### Calculated work function and density of states near the Fermi level of films with (001) faces

This table gives calculated values of the work function and density of states near the Fermi level for 15 films with (001) faces. The calculations used PBEsol as implemented in GPAW 26.7.0. Before these calculations, the structures were relaxed with a different method, PBE.

| crystal | crystal structure | film | work function (eV) | DOS within 0.2 eV of the Fermi level (states/eV per atom) |
|---|---|---|---|---|
| Cu2Ru(001) | I4/mmm | 5.8 Å | 4.77 | 0.89 |
| TaB(001) | rock salt | 13.8 Å | 5.00 | 0.17 |
| Sr2CrO4(001) | I4/mmm | 6.4 Å | 2.64 | 0.45 |
| TaNb2C3(001) | I4/mmm | 6.7 Å | 3.57 | 0.38 |
| YBi(001) | rock salt | 9.5 Å | 3.89 | 0.15 |
| Ta4InTe4Se4(001) | F-43m | 16.8 Å | 4.68 | 0.41 |
| FeB(001) | Pnma | 6.0 Å | 4.63 | 0.63 |
| TiSiGe(001) | C2/c | 6.5 Å | 4.02 | 0.98 |
| TiSi2(001) | Fddd | 6.4 Å | 3.85 | 0.92 |
| Mg(001) | fcc | 15.8 Å | 3.67 | 0.54 |
| CuS(001) | Cmcm | 21.9 Å | 3.19 | 0.25 |
| HfP(001) | rock salt | 7.9 Å | 3.76 | 0.45 |
| AuSn4(001) | Ccce | 13.3 Å | 4.21 | 0.58 |
| NiSi(001) | Pnma | 14.0 Å | 4.53 | 0.41 |
| Fe(001) | bcc | 14.2 Å | 3.99 | 1.13 |

The work function ranges from 2.64 eV for Sr2CrO4(001) to 5.00 eV for TaB(001). Knowing the density of states near the Fermi level of a crystal in this table says little about its work function.